**Results for crystals of space group P6/mmm: maximum atomic spin moment and density of states near the Fermi level**

Calculations with r2SCAN, run in VASP, provide the maximum atomic spin moment and density of states near the Fermi level of the 7 crystals of space group P6/mmm below. The calculations use crystal structures relaxed beforehand with another method, PBE.

```
crystal   max. spin moment of an atom (μB)  DOS within 0.2 eV of the Fermi level (states/eV per atom)
ScCo3P2                              0.082                                                       0.51
ZrCo3P2                              0.434                                                       0.69
ScNi5                                0.495                                                       0.76
LaRu3Pb2                             0.781                                                       0.89
FeGe                                 2.302                                                       0.54
PrHg2                                2.304                                                       1.34
GdCo5                                6.602                                                       1.26
```

A higher density of states near the Fermi level generally goes along with a larger maximum atomic spin moment in this table, although the trend is not strict. One exception involves ScNi5 and FeGe. The density of states near the Fermi level of ScNi5 (0.76 states/eV per atom) exceeds that of FeGe (0.54 states/eV per atom), while its maximum atomic spin moment (0.495 μB) is smaller than that of FeGe (2.302 μB).